**Density of states near the Fermi level and change in volume per atom of point defects in crystals that contain silicon: calculated values**

This table holds calculated density of states near the Fermi level and change in volume per atom for 14 point defects in crystals that contain silicon. The calculations used PBEsol and were run in VASP.

```
crystal	crystal structure	defect	DOS within 0.4 eV of the Fermi level (states/eV per atom)	change in volume (%)
WMoSi4	P2_1/m	As-doped, cell of 24 atoms	0.2	1.0
SiGeSn2	P3m1	As-doped, cell of 32 atoms	0.2	-0.9
CoNiSi4	Pmmn	Pd-doped, cell of 24 atoms	0.2	3.1
Li2Si	R-3m	As-doped, cell of 24 atoms	0.2	-0.3
NbSiAs	P4/nmm	Ge-doped, cell of 24 atoms	0.2	0.6
NbSi3C4	P3m1	6.25% N	0.3	-0.5
Zr2CuAgSi4	P-4m2	Cd-doped, cell of 32 atoms	0.3	0.5
WSiGe	P4/mmm	25% Zn	0.3	1.0
NiSi	P2_13	12.5% Ga	0.3	0.8
TaSiC2	P6_3mc	6.25% N	0.4	-0.6
TiNbSi4	Amm2	5% Ge	0.4	0.7
Ba3Al2Si2	Immm	10% Ge	0.5	0.2
Ti3TaSi4	Pmmm	8.33% Zr	0.6	1.3
Ti5Si3	P6_3/mcm	Ge-doped, cell of 32 atoms	0.7	0.3
```

In this table, the density of states near the Fermi level and the change in volume per atom show no clear relation.